This table covers 12 films with (0001) faces. For each crystal it gives maximum atomic spin moment and density of states near the Fermi level, as calculated with PBEsol in Quantum ESPRESSO 7.5.

```
crystal	crystal structure	film	max. spin moment of an atom (μB)	DOS within 0.2 eV of the Fermi level (states/eV per atom)
NiAgAu(0001)	–	14 Å, Ni at the surface	0.65	1.29
CoRh2Si2(0001)	–	10 Å, Co at the surface	0.65	0.78
Mn3Ge(0001)	P6_3/mmc	4.1 Å	0.86	1.05
NiPtRh(0001)	–	13 Å, Rh at the surface	1.00	1.39
VAlO3(0001)	R-3	13.6 Å	1.32	0.69
CoRu(0001)	–	8 Å, Co at the surface	1.74	1.36
Co(0001)	hcp	4.0 Å	1.76	0.77
CoIrRu(0001)	–	13 Å, Co at the surface	1.88	1.26
LiFe6Ge4(0001)	R-3m	19.1 Å	2.00	0.81
TiCoO3(0001)	R-3	18.4 Å	2.39	0.69
Fe3Ni2(0001)	R-3m	8.1 Å	3.00	1.28
MnFe2Ni9(0001)	P-3m1	12.1 Å	3.02	0.85
```

In this table the density of states near the Fermi level and the maximum atomic spin moment show no clear relation. Compare CoIrRu(0001) and Fe3Ni2(0001). Their density of states near the Fermi level is almost equal: 1.26 states/eV per atom and 1.28 states/eV per atom. Their maximum atomic spin moment is not: 1.88 μB and 3.00 μB. In the table, 3 crystals contain iron. Their mean maximum atomic spin moment is 2.67 μB, against 1.36 μB for the rest.